# Maximum atomic spin moment, maximum shift of a host atom and gap between filled and empty levels of oxygen interstitials

Table lists 11 oxygen interstitials with maximum atomic spin moment, maximum shift of a host atom and gap between filled and empty levels, calculated with PBEsol in VASP.

| crystal | crystal structure | defect | max. spin moment of an atom (μB) | max. shift of a host atom (Å) | gap between filled and empty levels (eV) |
|---|---|---|---|---|---|
| Ag5IO6 | R-3c | O interstitial, cell of 25 atoms | 0.5 | 1.12 | 0.000 |
| Sc3Al3WO12 | R3 | O interstitial, cell of 39 atoms | 0.6 | 0.42 | 0.000 |
| Na3ClO | Pm-3m | O interstitial, cell of 41 atoms | 0.9 | 0.37 | 0.000 |
| HfTi2VO8 | P2/m | O interstitial, cell of 25 atoms | 0.9 | 0.81 | 0.000 |
| Ni3TeO6 | R3 | O interstitial, cell of 41 atoms | 1.5 | 0.73 | 0.000 |
| NiCO3 | R-3c | O interstitial, cell of 41 atoms | 1.6 | 0.71 | 0.359 |
| NiF2 | rutile | O interstitial, cell of 25 atoms | 1.6 | 1.50 | 1.001 |
| KFeCl4 | P2_1/c | O interstitial, cell of 25 atoms | 3.7 | 0.87 | 0.840 |
| Fe2Se3O9 | P6_3/m | O interstitial, cell of 29 atoms | 3.9 | 0.15 | 0.200 |
| MnO | R-3m | O interstitial, cell of 29 atoms | 4.3 | 0.62 | 0.247 |
| MnGeO3 | R-3 | O interstitial, cell of 41 atoms | 4.4 | 0.87 | 1.014 |

Crystals with a larger maximum atomic spin moment mostly have a larger gap between filled and empty levels as well. The O interstitial in MnO and the O interstitial in NiF2 go against the trend. Maximum atomic spin moment: 4.3 μB and 1.6 μB. Gap between filled and empty levels: 0.247 eV and 1.001 eV, so the gap between filled and empty levels of the O interstitial in MnO is smaller. Range of maximum atomic spin moment: from 0.5 μB for the O interstitial in Ag5IO6 to 4.4 μB for the O interstitial in MnGeO3.